**Single layers and their calculated electron affinity, ionisation energy and band gap**

Gathered in the table are 12 single layers, together with their electron affinity, ionisation energy and band gap as calculated with GPAW using PBEsol+D3(BJ). All crystals were first relaxed at the PBEsol level, and these structures were then used throughout.

| crystal | electron affinity (eV) | ionisation energy (eV) | band gap (eV) |
|---|---|---|---|
| BiSb3TeSe5 | 4.70 | 5.280 | 0.58 |
| Ga2TeSe | 3.67 | 5.296 | 1.62 |
| PbP | 4.71 | 5.304 | 0.59 |
| Na2SnH6Se6 | 3.44 | 5.385 | 1.95 |
| AgI | 3.23 | 5.484 | 2.26 |
| Al2TeSe | 3.78 | 5.572 | 1.80 |
| GeP | 4.07 | 5.613 | 1.55 |
| GaSe | 3.50 | 5.635 | 2.13 |
| Na2SnH6S6 | 2.95 | 5.647 | 2.70 |
| Na2SnH6O6 | 1.99 | 5.982 | 4.00 |
| AgBr | 4.38 | 6.338 | 1.96 |
| NaBiCl4 | 4.77 | 7.545 | 2.78 |

BiSb3TeSe5 has the lowest ionisation energy in the table, 5.280 eV, whereas that of NaBiCl4, 7.545 eV, is the highest. Taken together, the entries show the band gap growing with the ionisation energy in most cases, so that a higher ionisation energy mostly goes with a larger band gap.

A counterexample is provided by GeP, whose ionisation energy is higher than that of Na2SnH6Se6 (5.613 eV against 5.385 eV) while its band gap is smaller (1.55 eV against 1.95 eV). Another case runs against the tendency. Although the ionisation energy of AgBr (6.338 eV) is higher than that of AgI (5.484 eV), its band gap, at 1.96 eV, is smaller than the 2.26 eV found for AgI. Those 4 crystals in the table that contain sodium show a mean ionisation energy of 6.140 eV, the rest one of 5.565 eV.